Below are the elastic constant C11, Debye temperature and mean nearest-neighbour distance for 8 crystals of space group Fm-3m. All values come from PET-OMat-S calculations that I ran in UPET 0.3.1.

| crystal | C11 (GPa) | elastic Debye temperature (K) | mean nearest-neighbour distance (Å) |
|---|---|---|---|
| Ni6Cu2C | 268.45 | 441.8 | 2.02 |
| La2AlFeO6 | 298.24 | 594.2 | 2.06 |
| KBaV2O6 | 284.82 | 654.6 | 2.13 |
| Rb2KScF6 | 69.54 | 260.1 | 2.33 |
| Rb2PtCl6 | 21.52 | 152.7 | 2.63 |
| CoPt7 | 276.86 | 243.7 | 2.78 |
| AgPt7 | 268.64 | 226.9 | 2.81 |
| Pt7Sb | 229.01 | 172.1 | 2.84 |

I see a tendency for the mean nearest-neighbour distance to run against the Debye temperature: where the Debye temperature is higher, the mean nearest-neighbour distance is mostly smaller. An example against the trend: KBaV2O6 has a higher Debye temperature than Ni6Cu2C, 654.6 K compared with 441.8 K, and still a larger mean nearest-neighbour distance, 2.13 Å compared with 2.02 Å.

A further counterexample is AgPt7 compared with Rb2PtCl6. The Debye temperature of AgPt7 is higher (226.9 K vs. 152.7 K), while its mean nearest-neighbour distance of 2.81 Å is larger than the 2.63 Å I computed for Rb2PtCl6. Pt7Sb has the largest mean nearest-neighbour distance in the table, at 2.84 Å, and Ni6Cu2C the smallest mean nearest-neighbour distance, at 2.02 Å.